The table lists the minimum direct gap and volume per atom of 20 crystals that contain antimony, all calculated with r2SCAN in the unnamed plane-wave code.

| crystal | structure | minimum direct gap (eV) | volume per atom (Å³) |
|---|---|---|---|
| AlGa2InSb4 | R3m | 0.23 | 30.551 |
| Al3GaSb4 | R3m | 0.95 | 29.318 |
| AlInSbAs | P3m1 | 0.35 | 28.887 |
| AuSbTe | C2/c | 0.62 | 28.427 |
| Al3Sb2P | P3m1 | 0.46 | 26.317 |
| Ga2SbAs | Pmm2 | 0.35 | 25.708 |
| Ca6BiSbN2 | Fm-3m | 0.74 | 23.041 |
| InBSbP | R3m | 0.80 | 21.915 |
| ScPtSb | half-Heusler | 1.07 | 21.360 |
| AlB2Sb2As | P3m1 | 1.48 | 19.824 |
| YCd4SbO4 | P4/mmm | 0.33 | 17.879 |
| AlIn2SbN4 | I-4 | 0.42 | 14.858 |
| Sr4RhSbO8 | C2/m | 1.13 | 14.246 |
| Ba2ScSbO6 | P4/mmm | 1.40 | 13.969 |
| Mg2SbN3 | Cmc2_1 | 1.98 | 13.502 |
| SbAsO4 | Pnna | 2.86 | 12.656 |
| Sb2O5 | P2_1/c | 1.04 | 11.444 |
| LiNbAgSbO6 | R3 | 2.24 | 11.362 |
| LiSbO3 | R-3 | 4.01 | 11.320 |
| Li2NbSbO6 | R3 | 3.78 | 10.395 |

Of the crystals in the table, AlGa2InSb4 has the largest volume per atom, at 30.551 Å³, while Li2NbSbO6 has the smallest, at 10.395 Å³. On the whole, the minimum direct gap is smaller where the volume per atom is larger, although the rule is not strict. One exception is Al3GaSb4, which has a larger volume per atom than YCd4SbO4 (29.318 Å³ against 17.879 Å³) but a larger minimum direct gap (0.95 eV against 0.33 eV). InBSbP and AlIn2SbN4 likewise break the trend: InBSbP has the larger volume per atom (21.915 Å³ against 14.858 Å³), yet its minimum direct gap of 0.80 eV is larger than the 0.42 eV found for AlIn2SbN4.